## Table of outward shift of the neighbours and maximum shift of a host atom for point defects in crystals that contain lithium

The table below lists the outward shift of the neighbours and maximum shift of a host atom of 10 point defects in crystals that contain lithium. All values were calculated with PBEsol in GPAW.

```
crystal	crystal structure	defect	mean outward shift of neighbours (Å)	max. shift of a host atom (Å)
Li4PH	C2/c	Li vacancy, cell of 23 atoms	1.016	1.0
NaLiCl2	P4/mmm	Li vacancy, cell of 31 atoms	0.218	0.3
LiAlS2	P3m1	S-on-Li antisite, cell of 36 atoms	0.112	0.2
LiAsSe2	C2/m	Li vacancy, cell of 31 atoms	0.011	0.1
Li2Si	R-3m	Si-on-Li antisite (11-fold site), cell of 24 atoms	-0.016	0.3
Li	R-3m	Li vacancy (site 2 of 2), cell of 47 atoms	-0.025	0.1
KLiTe	P4/nmm	Te vacancy, +1.5% biaxial strain in the (001) plane, cell of 23 atoms	-0.033	0.1
Li3Mg3Hg2	P-6m2	Li vacancy, cell of 23 atoms	-0.035	0.2
LiInTe2	P3m1	Te vacancy (next to 1 In and 3 Li), cell of 35 atoms	-0.268	0.7
Li2MgSi	P-43m	Li vacancy (site 2 of 3), cell of 31 atoms	-0.384	0.8
```

The outward shift of the neighbours ranges from -0.384 Å for the Li vacancy in Li2MgSi to 1.016 Å for the Li vacancy in Li4PH. Within this set, knowing the outward shift of the neighbours of a crystal says little about its maximum shift of a host atom.